Table of mean nearest-neighbour distance and density for crystals that contain manganese

I ran LDA calculations in the unnamed code on 12 crystals that contain manganese to get their mean nearest-neighbour distance and density. The table gives the results. The column with mean atomic mass is taken from the formula, not from any calculation.

| crystal | mean nearest-neighbour distance (Å) | mean atomic mass (u) | density (g/cm³) |
|---|---|---|---|
| MnN (I4/mmm) | 1.983 | 34 | 7.103 |
| V2MnCdO7 (C2) | 1.781 | 35 | 4.695 |
| MnS (rock salt) | 2.399 | 43 | 5.230 |
| Mn4N (Pm-3m) | 1.971 | 47 | 8.040 |
| MnFe3 (P4/mmm) | 2.377 | 56 | 8.913 |
| Mn6NiPtN2 (P4/mmm) | 1.976 | 61 | 10.341 |
| La2Mn3AuSi4 (P-4m2) | 2.538 | 75 | 7.471 |
| LaMnCoGe (R3m) | 2.456 | 81 | 7.554 |
| LaMnGe (P4/nmm) | 2.620 | 89 | 7.487 |
| MnCoNiW (Fmmm) | 2.412 | 89 | 13.197 |
| MnPt6O8 (Fm-3m) | 2.075 | 90 | 12.857 |
| MnIr (P4/mmm) | 2.570 | 124 | 16.764 |

The mean nearest-neighbour distance ranges from 1.781 Å for V2MnCdO7 to 2.620 Å for LaMnGe. There is a tendency for the mean atomic mass to be higher in crystals whose mean nearest-neighbour distance is larger, but it does not hold for every pair. An exception I find is La2Mn3AuSi4, whose mean nearest-neighbour distance (2.538 Å) is larger than that of MnPt6O8 (2.075 Å) while its mean atomic mass (75 u) is lower than that of MnPt6O8 (90 u). A similar mean nearest-neighbour distance does not mean a similar mean atomic mass here: MnS has 2.399 Å and 43 u, MnCoNiW has 2.412 Å and 89 u.

I expect the LDA volumes here to be slightly smaller than measured ones, and the densities correspondingly slightly too high.